For 7 crystals of space group Ibam I have computed the mean nearest-neighbour distance and lattice parameter c with PBE+D3, using VASP. The results are collected in the table below.

```
crystal  mean nearest-neighbour distance (Å)  c (Å)
Sr2HgP2                                 2.84   6.29
Sr2CdP2                                 2.82   6.22
Sr2ZnP2                                 2.72   6.16
SnSe2                                   2.58   6.67
GeSe2                                   2.40   6.18
SiSe2                                   2.30   5.87
BeCl2                                   2.03   5.22
```

The largest mean nearest-neighbour distance in the table belongs to Sr2HgP2 and the smallest to BeCl2. Looking down the table, I see that the crystals with a larger lattice parameter c mostly show a larger mean nearest-neighbour distance too. I note an exception in SnSe2 and Sr2CdP2. Although SnSe2 has a larger lattice parameter c (6.67 Å) than Sr2CdP2 (6.22 Å), its mean nearest-neighbour distance of 2.58 Å is smaller than the 2.82 Å found for Sr2CdP2.